Using MACE at the MACE-MPA-0 level, I obtained the bulk modulus, Debye temperature and elastic constant C13 for 18 crystals of space group R3 that contain germanium, as tabulated below.

| crystal | bulk modulus (GPa) | elastic Debye temperature (K) | C13 (GPa) |
|---|---|---|---|
| Ru8Si7Ge | 181.23 | 508 | 82.5 |
| MgTiGeSnO6 | 113.24 | 464 | 59.8 |
| Co4SiGe3 | 180.98 | 477 | 108.8 |
| ZnCo4Ge3 | 165.06 | 436 | 103.6 |
| Ir3RuSi3Ge | 296.74 | 395 | 219.7 |
| Nb2GeO6 | 53.71 | 363 | 8.3 |
| Mg2NbGeO6 | 134.46 | 561 | 82.8 |
| Os4GeSn3 | 175.67 | 295 | 106.9 |
| InCuGe2O6 | 134.24 | 449 | 71.9 |
| MgGeSn2O6 | 126.09 | 391 | 82.6 |
| ZnCuGe2O6 | 182.91 | 539 | 108.3 |
| Zn2GePbO6 | 164.42 | 439 | 108.9 |
| Cu4SiGeSn2O12 | 186.20 | 458 | 130.2 |
| Mn3FeGe4 | 107.93 | 417 | 59.1 |
| Si5Ge2SnC4 | 125.55 | 464 | 88.0 |
| Mg2Zn2GeSn3O12 | 150.74 | 480 | 83.5 |
| MnCo3Ge3Pb | 100.93 | 271 | 73.4 |
| Pd3RuSi3Ge | 103.25 | 331 | 66.8 |

As a rule, though not without exceptions, the crystals with a higher bulk modulus are also those whose elastic constant C13 is higher. An exception: Ru8Si7Ge has a higher bulk modulus than Zn2GePbO6 (181.23 GPa against 164.42 GPa), yet its elastic constant C13 of 82.5 GPa is lower than the 108.9 GPa of Zn2GePbO6. I find another exception in MgTiGeSnO6 and MnCo3Ge3Pb. With 113.24 GPa against 100.93 GPa, MgTiGeSnO6 has the higher bulk modulus, but its elastic constant C13 is lower than that of MnCo3Ge3Pb, at 59.8 GPa compared with 73.4 GPa. Averaged over the 3 crystals that contain ruthenium, the elastic constant C13 is 123.0 GPa. The remaining crystals average 85.1 GPa. Of all entries, Ir3RuSi3Ge has the highest elastic constant C13 (219.7 GPa) and Nb2GeO6 the lowest (8.3 GPa).